For 14 crystals of three elements, the density and mean nearest-neighbour distance were calculated with HSE06 using the unnamed plane-wave code, and the results are given below.

```
crystal            density (g/cm³)  mean nearest-neighbour distance (Å)
Mg2CdSe3 (Cc)                  4.0                               2.5894
CaNiO2 (Cmcm)                  4.3                               1.9870
Mn3CdTe4 (P-43m)               4.9                               2.7838
ScCuTe2 (I-42d)                4.9                               2.6783
AlAgTe2 (I-42d)                5.3                               2.6752
AlAgO2 (P6_3/mmc)              6.3                               1.9658
ZnSnO3 (R-3)                   6.7                               2.0328
GdGa3O6 (R3)                   7.2                               1.9676
VMoN2 (P312)                   8.0                               2.0756
HfV3N4 (I4/mmm)                8.6                               2.0581
SiPb2O4 (I4/mmm)               9.1                               2.0180
HfIn3N4 (Pm-3m)                9.5                               2.3309
TaAl5Pt2 (I4/mmm)              9.6                               2.5890
Nb5Co4W (P4/mmm)              10.2                               2.6485
```

Of all entries, Mn3CdTe4 has the largest mean nearest-neighbour distance (2.7838 Å) and AlAgO2 the smallest (1.9658 Å). No clear connection between the density and the mean nearest-neighbour distance appears in these data.